The table lists the density of states near the Fermi level and substitution energy of 14 point defects in crystals that contain tin, calculated with PBEsol in VASP.

| crystal | crystal structure | defect | DOS within 0.4 eV of the Fermi level (states/eV per atom) | substitution energy (eV) |
|---|---|---|---|---|
| Si2GeSn | P3m1 | Pb-doped, cell of 36 atoms | 0.1 | 0.8 |
| Si3Ge3Sn2 | Cm | Sb-doped, cell of 32 atoms | 0.1 | 0.6 |
| ZnSnAs2 | R3m | Te-doped, cell of 28 atoms | 0.1 | 0.0 |
| MgCu4Sn | F-43m | Ga-doped, cell of 24 atoms | 0.2 | 0.8 |
| TiSn2Se6 | – | I-doped, sheet, cell of 27 atoms | 0.2 | −0.7 |
| Si3Ge3SnC | Pmm2 | Bi-doped, cell of 32 atoms | 0.2 | 0.7 |
| Si3Sn2C | P3m1 | In-doped, cell of 24 atoms | 0.2 | 0.6 |
| Si3Ge2SnC2 | Pmm2 | As-doped, +3% biaxial strain in the (001) plane, cell of 32 atoms | 0.2 | −0.2 |
| Ag5HgSn2 | Pm | Cd-doped, cell of 32 atoms | 0.3 | −0.3 |
| Cu5AgSn2 | Amm2 | Co-doped, cell of 32 atoms | 0.3 | 0.4 |
| CuAuSn2 | R3 | Ga-doped, cell of 24 atoms | 0.4 | 0.5 |
| Nb3Sn | Pm-3n | Si-doped, cell of 32 atoms | 1.1 | −0.8 |
| VCo2Sn | Heusler | Bi-doped, cell of 32 atoms | 1.1 | 1.8 |
| Zr3Sn | Pm-3n | Ge-doped, cell of 32 atoms | 1.3 | 0.1 |

The substitution energy is highest for Bi-doped VCo2Sn (1.8 eV) and lowest for Si-doped Nb3Sn (−0.8 eV). The substitution energy and the density of states near the Fermi level show no clear relation in this set.

Each defect is neutral, and its energy refers to exchange of atoms with the pure elements.